For 6 films that contain selenium, the work function, surface energy and net spin moment per atom were computed at the PBEsol level with VASP. The table gives the results.

| crystal | crystal structure | film | work function (eV) | surface energy (J/m²) | net moment per atom (μB) |
|---|---|---|---|---|---|
| Mn2TeSe(11-20) | R3m | 6.3 Å | 5.0 | 0.4 | 2.3 |
| CrCuSe2(11-20) | R3m | 7.4 Å | 4.8 | 0.6 | 0.8 |
| ZrVSe4(010) | Pc | 6.3 Å | 5.3 | 0.7 | 0.2 |
| CrSe(11-20) | NiAs type | 5.5 Å | 4.4 | 0.8 | 1.7 |
| VSe(10-10) | NiAs type | 15.8 Å | 4.6 | 0.8 | 1.0 |
| TbSe(110) | rock salt | 4.1 Å | 2.8 | 1.0 | 2.8 |

- Crystals with a larger work function mostly have a lower surface energy.
- An exception appears between ZrVSe4(010) (work function 5.3 eV, surface energy 0.7 J/m²) and Mn2TeSe(11-20) (work function 5.0 eV, surface energy 0.4 J/m²). The work function is larger for ZrVSe4(010), but its surface energy is higher.
- The work function is largest for ZrVSe4(010) at 5.3 eV and smallest for TbSe(110) at 2.8 eV.